Bulk modulus and elastic constant C33 computed for crystals that contain indium

Below are bulk modulus and elastic constant C33 of 12 crystals that contain indium. All values were calculated in VASP with PBEsol. Calculations of this kind cannot tell whether each crystal can be made, and some of them exist only on paper.

```
crystal      structure  bulk modulus (GPa)  C33 (GPa)
LuGaIn2         P4/mmm                  68         99
GaInAg2Se4         I-4                  57         68
Al2GaIn2Sb5        R3m                  48         92
LiInO2            R-3m                 102        144
GaIn3Cd2O8        R-3m                 146        220
In6As5N           P31m                  64        123
InBN2            P-4m2                 219        429
GaIn2N3          I-4m2                 149        203
In4Sb3As         P-4m2                  46         64
In3BiO6             R3                 146        169
AlIn2Bi3          P3m1                  38         66
Lu2InN3         I4/mmm                 188        358
```

At 219 GPa, the bulk modulus of InBN2 is the highest bulk modulus in the table. At 38 GPa, that of AlIn2Bi3 is the lowest bulk modulus. On the whole, the bulk modulus is higher where the elastic constant C33 is higher. Compared with GaInAg2Se4, Al2GaIn2Sb5 has the higher elastic constant C33 (92 GPa against 68 GPa), yet its bulk modulus of 48 GPa is lower than the 57 GPa of GaInAg2Se4. For the 4 crystals that contain nitrogen, the bulk modulus averages 155 GPa. The remaining crystals average 81 GPa.